Here are 17 point defects in crystals that contain tin. For each one we give the change in volume per atom and distance to the site's neighbours, calculated with LDA in VASP 6.6.1.

\begin{tabular}{lrrrr}
\hline
crystal & crystal structure & defect & change in volume (\%) & mean distance to neighbours (Å) \\
\hline
Si3Ge4Sn & Cm & 8.33\% B & -2.76 & 2.132 \\
Ge3Sn3N8 & Pm & Ga-doped, cell of 28 atoms & -1.42 & 1.887 \\
SiGeSn2 & P3m1 & 25\% In & -1.33 & 2.731 \\
Hf2AgIrSn2 & R3m & V-doped, cell of 24 atoms & -0.89 & 2.657 \\
ZrSnS4 & Imma & P-doped, cell of 24 atoms & -0.75 & 2.664 \\
Si3Sn & R3m & Sb-doped, cell of 28 atoms & -0.47 & 2.564 \\
Ge3Sn & P-6m2 & 25\% In & -0.34 & 2.647 \\
Ge5Sn3 & P3m1 & 16.7\% In & -0.32 & 2.656 \\
SnPbBi2O6 & R3 & Zr-doped, cell of 40 atoms & -0.13 & 2.121 \\
Ge5Sn & Imm2 & 20\% As, +1.6\% biaxial strain in the (100) plane & 0.07 & 2.602 \\
Ta3Sn & Pm-3n & 25\% In & 0.08 & 2.934 \\
Si2Ge2Sn & R3m & P-doped, cell of 30 atoms & 0.14 & 2.513 \\
Si4SnC5 & R3m & B-doped, cell of 40 atoms & 0.60 & 1.947 \\
Ba2SrSn3O9 & P-3m1 & N-doped, cell of 30 atoms & 0.68 & 2.065 \\
SnO & P4/nmm & 25\% Tl & 0.77 & 2.451 \\
Si5Ge4Sn & Imm2 & 20\% Ga & 1.29 & 2.423 \\
Sn4Se3S5 & P3m1 & 25\% Bi & 1.83 & 2.818 \\
\hline
\end{tabular}

Of all crystals here, Sn4Se3S5 with 25% Bi has the largest change in volume per atom: 1.83 %. Si3Ge4Sn with 8.33% B has the smallest change in volume per atom: -2.76 %. Knowing the change in volume per atom of a crystal in this table does not tell you much about its distance to the site's neighbours.